Using VASP 6.6.1 with PBE, the change in volume per atom and maximum gap near the Fermi level were calculated for each of 10 point defects in crystals that contain silicon, and the table records the results.

| crystal | crystal structure | defect | change in volume (%) | max. gap near the Fermi level (eV) |
|---|---|---|---|---|
| Si2GeSnO8 | Cmm2 | In-doped, cell of 24 atoms | 7.89 | 1.69 |
| SiGe | Pmm2 | Bi-doped, cell of 32 atoms | 2.40 | 0.36 |
| SiC | R3m | 14.3% Al | 2.33 | 0.90 |
| BaSi6N8 | Imm2 | 12.5% C | 2.44 | 2.39 |
| Si3GeO8 | Cmmm | 12.5% N | 1.58 | 2.00 |
| ZrHfSi2O8 | I-4 | Ge-doped, cell of 24 atoms | 1.74 | 4.21 |
| Si5Ge | P3m1 | C-doped, cell of 36 atoms | -3.75 | 0.48 |
| Si3SnO8 | Immm | 8.33% Ga | 1.97 | 3.12 |
| Zr2HfSiO8 | Cmmm | Nb-doped, cell of 48 atoms | -0.29 | 1.57 |
| SiGe3O8 | Pmmm | Bi-doped, cell of 36 atoms | 5.67 | 0.42 |

Comparing the columns for maximum gap near the Fermi level and change in volume per atom revealed no clear tendency in either direction. The largest change in volume per atom in the table belonged to In-doped Si2GeSnO8, at 7.89 %, while C-doped Si5Ge had the smallest change in volume per atom, at -3.75 %.